Calculated values of maximum atomic spin moment and density follow for 9 crystals that contain manganese. Method: PBEsol. Program: the unnamed code. Unlike the other columns, mean atomic mass follows from the formula alone.

```
crystal	structure	max. spin moment of an atom (μB)	density (g/cm³)	mean atomic mass (u)
LiMg6MnO8	P4/mmm	3.16	3.8	21.0
Mn3OF5	P-1	4.07	4.2	30.6
TiMnFeO5	Amm2	3.45	4.5	29.8
TiMn2B6	R-3m	1.61	5.3	24.7
Pr2TiMnO6	Fm-3m	2.15	7.2	48.1
Ta4MnS8	P6_3/mmc	3.20	7.7	79.6
Mn2FeNi3	P4mm	2.04	9.0	57.0
MnCoNiPd	Pmm2	3.22	9.5	69.7
Mn4Ni7Pt5	Cmm2	3.25	13.4	100.4
```

The density and the mean atomic mass broadly rise together in this table. Not every pair follows the tendency. TiMn2B6 has a higher density than Mn3OF5 (5.3 g/cm³ and 4.2 g/cm³), but its mean atomic mass is lower (24.7 u and 30.6 u). More room per atom makes Mn3OF5 less dense than TiMn2B6: 12.10 Å³, compared with 7.70 Å³. That outweighs the greater mean atomic mass of Mn3OF5, since density is mean atomic mass divided by volume per atom. At the top of the range in density stands Mn4Ni7Pt5, with 13.4 g/cm³. At the bottom stands LiMg6MnO8, with 3.8 g/cm³.